For 9 sulfur vacancies, the gap between filled and empty levels and defect formation energy listed here were calculated with PBEsol, using GPAW 26.7.0.

```
crystal      crystal structure                                                                                              defect  gap between filled and empty levels (eV)  defect formation energy (eV)
ZnS                   P4_2/mnm                                                                         S vacancy, cell of 31 atoms                                      2.27                           3.5
MgZnCd2S4                   Pm  S vacancy (next to 1 Cd, 1 Mg and 2 Zn), −1.2% biaxial strain in the (001) plane, cell of 31 atoms                                      1.83                           3.4
Na6LiAgS4                 C2/m                                                          S vacancy (next to 1 Ag), cell of 23 atoms                                      1.28                           3.4
Zn2GaCuS4                I-42m                                                                         S vacancy, cell of 31 atoms                                      1.21                           3.2
CdPbSeS                    R3m                                                                         S vacancy, cell of 27 atoms                                      0.34                           2.2
Pb6SeS5                  P-3m1                                                           S vacancy (site 3 of 3), cell of 35 atoms                                      0.10                           2.1
MgPb3S4                   R-3m                                                          S vacancy (next to 6 Pb), cell of 31 atoms                                      0.32                           2.0
Zn3Hg2Te3S2                R3m                                                 S vacancy (next to 1 Hg and 3 Zn), cell of 29 atoms                                      0.10                           1.9
SnS2                         –                                                                  S vacancy, sheet, cell of 35 atoms                                      0.66                           1.2
```

Among the 3 crystals that contain lead, the mean gap between filled and empty levels is 0.25 eV, compared with 1.23 eV for the remaining ones. As a rule, the defect formation energy tends to be higher where the gap between filled and empty levels is larger. Against this tendency, the S vacancy in SnS2 has a larger gap between filled and empty levels than the S vacancy in Pb6SeS5 (0.66 eV against 0.10 eV) but a lower defect formation energy (1.2 eV against 2.1 eV).

Here the defects carry no charge, and their energies assume exchange of atoms with the pure elements.